Below are formation energy and lattice parameter b of 7 crystals of space group Pbam that contain oxygen. All values come from r2SCAN calculations in the unnamed plane-wave code.

```
crystal   formation energy (eV/atom)  b (Å)
Ca2Ir2O5                     -1.7480  10.35
Ca2Co2O5                     -2.0804  10.07
Zn2SiO4                      -2.0870   9.32
Ca2Mn2O5                     -2.6258  10.14
Ca2Cr2O5                     -2.6759  10.03
Ca2SnO4                      -2.7327   9.71
Ta2O5                        -2.9746  12.12
```

Ta2O5 has the largest lattice parameter b in the table, 12.12 Å. The smallest lattice parameter b, 9.32 Å, belongs to Zn2SiO4. The lattice parameter b and the formation energy show no clear relation in this table. For Ca2Co2O5 and Ca2Mn2O5, the lattice parameter b is nearly equal (10.07 Å, 10.14 Å), whereas the formation energy is clearly not (-2.0804 eV/atom, -2.6258 eV/atom).